### Electron affinity, minimum direct gap and ionisation energy of films that contain nitrogen

The table covers 6 films that contain nitrogen. Its columns give the electron affinity, minimum direct gap and ionisation energy, as calculated with HSE06+D3(BJ) in the unnamed code. The calculations used structures relaxed beforehand with PBEsol.

| crystal | crystal structure | film | electron affinity (eV) | minimum direct gap (eV) | ionisation energy (eV) |
|---|---|---|---|---|---|
| AlN(001) | rock salt | 10.1 Å | 1.07 | 4.34 | 5.41 |
| Sc5AlN6(100) | C2/m | 13.2 Å | 2.70 | 1.12 | 3.82 |
| Sc4InN5(100) | C2/m | 18.4 Å | 3.18 | 1.11 | 3.63 |
| Y2ScGaN4(11-20) | R3m | 8.2 Å | 1.94 | 1.68 | 3.54 |
| YSc3InN5(110) | I4mm | 4.6 Å | 1.92 | 1.86 | 3.78 |
| SiGeSnN4(010) | P2_1/m | 7.8 Å | 5.11 | 1.19 | 6.29 |

The minimum direct gap of AlN(001) is 4.34 eV. This is the largest value in the table. The minimum direct gap of Sc4InN5(100) is the smallest, at 1.11 eV. The table shows a tendency. The larger the electron affinity, the smaller the minimum direct gap, in most cases. Compare SiGeSnN4(010) and Sc5AlN6(100). The electron affinity is 5.11 eV for SiGeSnN4(010) and 2.70 eV for Sc5AlN6(100). The minimum direct gap is 1.19 eV for SiGeSnN4(010) and 1.12 eV for Sc5AlN6(100). So SiGeSnN4(010) has the larger electron affinity but the larger minimum direct gap.